## Calculated band gap and effective hole mass of crystals of space group R3m

For 7 crystals of space group R3m, the band gap and effective hole mass were calculated with LAK. The calculations were run in VASP, and the results are collected in the table. Prior to these calculations, the structures were relaxed with PBEsol.

```
crystal     band gap (eV)  hole mass (mₑ)
Al5SbAs2P2           0.77           0.296
BaCaBr2F2            5.25           1.868
Cs2GeSnI6            0.30           0.026
Mg5SeS4              3.81           0.787
Cd5SeS4              1.55           0.464
Y2Pd2SiTe            0.40           0.209
GaIn3P4              1.38           0.246
```

When the crystals are compared by effective hole mass, those with the larger values are mostly found to have a larger band gap too. An exception is found for Al5SbAs2P2 and GaIn3P4: the effective hole mass of Al5SbAs2P2 is larger (0.296 mₑ against 0.246 mₑ), yet its band gap is smaller (0.77 eV against 1.38 eV). Of all crystals in the table, Cs2GeSnI6 has the smallest band gap (0.30 eV) and BaCaBr2F2 the largest (5.25 eV).